## Calculated values of band gap and surface energy for films that contain oxygen

For 10 films that contain oxygen, the band gap and surface energy were calculated with revPBE, using SIESTA 5.4.2, and are given in the following table.

```json
[
  {"crystal": "Sr2VO4(001)", "crystal structure": "I4/mmm", "film": "12.8 Å", "band gap (eV)": 0.0, "surface energy (J/m²)": 0.613},
  {"crystal": "TcO2(010)", "crystal structure": "P2_1/c", "film": "4.8 Å", "band gap (eV)": 0.0, "surface energy (J/m²)": 1.280},
  {"crystal": "LaCuSbO(101)", "crystal structure": "P4/nmm", "film": "7.6 Å", "band gap (eV)": 0.0, "surface energy (J/m²)": 0.656},
  {"crystal": "Ta2O5(010)", "crystal structure": "Pmmn", "film": "19.7 Å", "band gap (eV)": 1.1, "surface energy (J/m²)": 0.565},
  {"crystal": "NaBiO2(001)", "crystal structure": "C2/c", "film": "7.2 Å", "band gap (eV)": 1.3, "surface energy (J/m²)": 0.311},
  {"crystal": "In2O3(0001)", "crystal structure": "R-3c", "film": "9.8 Å", "band gap (eV)": 1.4, "surface energy (J/m²)": 0.955},
  {"crystal": "YTaO4(100)", "crystal structure": "I-4m2", "film": "6.0 Å", "band gap (eV)": 1.7, "surface energy (J/m²)": 0.765},
  {"crystal": "Nb2O5(100)", "crystal structure": "C2/m", "film": "6.5 Å", "band gap (eV)": 1.8, "surface energy (J/m²)": 0.578},
  {"crystal": "HfO2(100)", "crystal structure": "P4_2/nmc", "film": "5.4 Å", "band gap (eV)": 2.8, "surface energy (J/m²)": 1.639},
  {"crystal": "TiO2(010)", "crystal structure": "Pnma", "film": "3.7 Å", "band gap (eV)": 3.3, "surface energy (J/m²)": 0.232}
]
```

The surface energy gives no reliable indication of the band gap in this set.